**Computed effective hole mass and band gap for crystals that contain germanium**

This brief covers 7 crystals that contain germanium. Their effective hole mass and band gap, as listed in the table, were calculated with vdW-DF-C09 in SIESTA. All calculations start from geometries previously relaxed with r2SCAN. The mean atomic mass requires no calculation beyond the formula and is given for reference.

```
crystal              hole mass (mₑ)  mean atomic mass (u)  band gap (eV)
HfGe2N4 (spinel)                0.9                 54.25           2.32
Hf2GeN4 (Imma)                  0.6                 69.38           0.83
Mg3ZnSi2Ge2O12 (P1)             2.4                 26.59           3.13
Zn4Si3GeN8 (P-4)                1.3                 33.15           3.09
Hf5GeN8 (R-3m)                  0.6                 76.94           0.54
SiGe2SnO8 (Imm2)                1.3                 35.00           1.65
GeSn3O8 (Immm)                  1.4                 46.40           0.72
```

Averaged over the 3 crystals that contain hafnium, the effective hole mass is 0.7 mₑ. For the remaining crystals the mean is 1.6 mₑ. In general, the mean atomic mass is lower where the effective hole mass is larger, although the trend is not strict. The tendency does not hold for GeSn3O8 compared with Zn4Si3GeN8. Although the effective hole mass of GeSn3O8 is larger, 1.4 mₑ as opposed to 1.3 mₑ, its mean atomic mass of 46.40 u is higher than the 33.15 u of Zn4Si3GeN8.